For 11 crystals that contain hafnium, the mean nearest-neighbour distance and density were computed at the PBEsol level with GPAW 26.7.0. The values are given in the table. Unlike the other columns, the mean atomic mass was derived from the formula rather than calculated.

| crystal | mean atomic mass (u) | mean nearest-neighbour distance (Å) | density (g/cm³) |
|---|---|---|---|
| HfPb2 (Cmcm) | 197.6 | 3.070 | 13.499 |
| HfTaN2 (P6_3/mmc) | 96.9 | 2.210 | 14.738 |
| Hf4WC5 (Immm) | 95.8 | 2.256 | 13.500 |
| HfInC2 (P2/m) | 79.3 | 2.313 | 10.140 |
| Cs4HfTiCl12 (R-3m) | 65.7 | 2.663 | 3.655 |
| ZrHf3O8 (Cmmm) | 62.9 | 2.185 | 9.739 |
| Hf3GeO8 (Immm) | 61.3 | 1.981 | 8.643 |
| ZrHfO4 (Cmmm) | 55.6 | 2.089 | 7.335 |
| HfTiSn2O8 (Imm2) | 49.3 | 2.005 | 6.924 |
| ZrHfH4 (R-3m) | 45.6 | 2.037 | 8.653 |
| CaHfMoO6 (F-43m) | 45.6 | 2.012 | 5.551 |

The mean nearest-neighbour distance tended to rise with the mean atomic mass. The comparison of HfTaN2 with Cs4HfTiCl12 ran counter to this: a mean atomic mass of 96.9 u against 65.7 u came with a mean nearest-neighbour distance of 2.210 Å against 2.663 Å, so the mean nearest-neighbour distance of HfTaN2 was smaller. Of the crystals listed, HfPb2 had the largest mean nearest-neighbour distance (3.070 Å) and Hf3GeO8 the smallest (1.981 Å).